Effective electron mass, minimum direct gap, effective hole mass and volume per atom of crystals that contain indium, calculated

The table below lists effective electron mass, minimum direct gap, effective hole mass and volume per atom for 12 crystals that contain indium. All values were calculated with LDA in CP2K 2026.2.

| crystal | electron mass (mₑ) | minimum direct gap (eV) | hole mass (mₑ) | volume per atom (Å³) |
|---|---|---|---|---|
| Al2GaIn2As5 (Imm2) | 0.044 | 0.547 | 0.1 | 24.25 |
| GaInSe2 (P-6m2) | 0.074 | 0.405 | 0.1 | 26.03 |
| AlGa4In3N8 (Pm) | 0.125 | 0.855 | 0.4 | 12.53 |
| Al5InSb4As2 (Cm) | 0.138 | 0.576 | 0.2 | 27.04 |
| GaInS2 (P3m1) | 0.141 | 0.824 | 0.3 | 22.66 |
| GaInS2 (R3m) | 0.141 | 0.825 | 0.3 | 22.60 |
| GaInS2 (P-3m1) | 0.147 | 0.905 | 0.3 | 22.82 |
| InB2PN2 (P3m1) | 0.267 | 0.517 | 0.4 | 10.78 |
| InBN2 (Pmn2_1) | 0.362 | 1.198 | 0.7 | 9.67 |
| Y2ScInN4 (R-3m) | 0.382 | 1.387 | 0.5 | 12.75 |
| Sc3AlInN5 (R3m) | 0.444 | 1.542 | 0.6 | 10.64 |
| Al2InF9 (P4/mmm) | 0.682 | 4.881 | 2.8 | 13.68 |

The volume per atom of Al5InSb4As2 is the largest in the set (27.04 Å³). The volume per atom of InBN2 is the smallest (9.67 Å³). Crystals with a larger effective hole mass mostly have a smaller volume per atom. Compare Al2InF9 and InB2PN2. Effective hole mass: 2.8 mₑ and 0.4 mₑ. Volume per atom: 13.68 Å³ and 10.78 Å³. So Al2InF9 has the larger effective hole mass but the larger volume per atom. The 5 crystals that contain nitrogen have a mean volume per atom of 11.27 Å³. The others average 22.73 Å³.

Volumes from LDA usually come out slightly below measured values, and densities slightly above.